Calculated minimum direct gap and surface energy are given for 13 films with (110) faces. The calculations were done with PBE in Quantum ESPRESSO.

| crystal | crystal structure | film | minimum direct gap (eV) | surface energy (J/m²) |
|---|---|---|---|---|
| PbSnS2(110) | Pmc2_1 | 5.9 Å | 1.174 | 0.118 |
| PbSe(110) | rock salt | 4.4 Å | 1.734 | 0.182 |
| HgSe(110) | zinc blende | 8.9 Å | 0.569 | 0.113 |
| MgGeP2(110) | I-42d | 4.1 Å | 1.444 | 0.580 |
| MgO(110) | rock salt | 12.0 Å | 2.091 | 2.163 |
| Ta2O5(110) | Cmmm | 7.4 Å | 3.136 | 0.532 |
| InP(110) | zinc blende | 16.9 Å | 0.883 | 0.588 |
| KCl(110) | rock salt | 13.5 Å | 4.340 | 0.254 |
| CdTe(110) | zinc blende | 9.4 Å | 1.390 | 0.197 |
| NaCl(110) | rock salt | 10.1 Å | 4.241 | 0.322 |
| CuInS2(110) | I-42d | 5.9 Å | 0.899 | 0.393 |
| LiI(110) | rock salt | 4.3 Å | 3.927 | 0.098 |
| In2Ge2O7(110) | C2/m | 15.9 Å | 1.639 | 0.773 |

At the top of the range in surface energy stands MgO(110), with 2.163 J/m². At the bottom stands LiI(110), with 0.098 J/m². For these crystals, the minimum direct gap cannot be told from the surface energy. No clear relation is found. A mean surface energy of 1.156 J/m² is obtained for the 3 crystals that contain oxygen. The remaining crystals give 0.284 J/m².